Listed below are 6 crystals that contain lead with their elastic constant C12, entropy at 298 K, refractive index and density, all calculated in VASP 6.6.1 with PBEsol.

| crystal | structure | C12 (GPa) | entropy at 298 K (J/(K·mol of atoms)) | long-wavelength refractive index | density (g/cm³) |
|---|---|---|---|---|---|
| PbSb2O6 | P-31m | 113 | 22.1 | 2.1 | 6.866 |
| PbAs2O6 | P-31m | 113 | 19.3 | 2.1 | 6.538 |
| PbTiO3 | P4mm | 104 | 24.8 | 2.7 | 7.999 |
| WPbO4 | I4_1/a | 72 | 27.5 | 2.3 | 8.499 |
| PbClF | P4/nmm | 47 | 39.2 | 2.2 | 7.317 |
| PbBrF | P4/nmm | 44 | 43.2 | 2.4 | 7.847 |

Where the elastic constant C12 is higher, the entropy at 298 K is usually lower.